# Results for crystals that contain carbon: density of states near the Fermi level and mean nearest-neighbour distance

The following table holds density of states near the Fermi level and mean nearest-neighbour distance of 17 crystals that contain carbon, as computed with HSEsol in the unnamed plane-wave code. Unlike the other columns, the mean atomic mass is read off the formula rather than computed.

| crystal | structure | DOS within 0.2 eV of the Fermi level (states/eV per atom) | mean nearest-neighbour distance (Å) | mean atomic mass (u) |
|---|---|---|---|---|
| Zn2Ni6C | Fm-3m | 0.09 | 1.9858 | 55.0 |
| Hf2CN | Pnnm | 0.19 | 2.2652 | 95.7 |
| Zr2CN | Pnnm | 0.22 | 2.2934 | 52.1 |
| HfTaNbC3 | Imm2 | 0.24 | 2.2303 | 81.4 |
| NbW2CN2 | Cm | 0.26 | 2.1559 | 83.4 |
| TaW2CN2 | Cm | 0.26 | 2.1640 | 98.1 |
| Hf2Nb2CN3 | P4mm | 0.27 | 2.1715 | 74.6 |
| Nb4MoC2N3 | P-6m2 | 0.28 | 2.1925 | 53.4 |
| HfTaMoC3 | Imm2 | 0.31 | 2.2036 | 81.9 |
| TaNb4C2N3 | P-6m2 | 0.32 | 2.2024 | 61.9 |
| Zr2C | CdI2 type | 0.40 | 2.2771 | 64.8 |
| V2GaC | P6_3/mmc | 0.41 | 2.1512 | 45.9 |
| Zr2C | R-3m | 0.41 | 2.2734 | 64.8 |
| GaMo2C | P6_3/mmc | 0.44 | 2.2486 | 68.4 |
| In2Ni6C | Fm-3m | 0.44 | 2.0365 | 66.0 |
| Hf2C | CdI2 type | 0.47 | 2.2567 | 123.0 |
| Hf2C | R-3m | 0.48 | 2.2494 | 123.0 |

We find no clear link between the density of states near the Fermi level and the mean atomic mass for these crystals.